For 7 crystals that contain oxygen, I ran AM05 calculations in ABINIT and collected the minimum direct gap and effective electron mass in the table below. These runs start from structures that had already been relaxed with PBEsol.

| crystal | minimum direct gap (eV) | electron mass (mₑ) |
|---|---|---|
| Ba2ZrTiO6 (Fm-3m) | 2.3 | 0.58 |
| BaO (NiAs type) | 2.4 | 0.51 |
| SrTiO3 (cubic perovskite) | 2.2 | 0.55 |
| TiSiO4 (F-43m) | 4.4 | 3.65 |
| MgZnO2 (Pm) | 1.8 | 0.27 |
| Mg2ZnSnO4 (I4mm) | 2.3 | 0.31 |
| TiO2 (I4_1/amd) | 2.4 | 0.56 |

There is a tendency for the effective electron mass to be larger where the minimum direct gap is larger. The trend breaks for BaO and Ba2ZrTiO6. Although BaO has the larger minimum direct gap of the two (2.4 eV and 2.3 eV), its effective electron mass is smaller, at 0.51 mₑ against 0.58 mₑ. MgZnO2 sits at the low end with an effective electron mass of 0.27 mₑ, and TiSiO4 at the high end with 3.65 mₑ.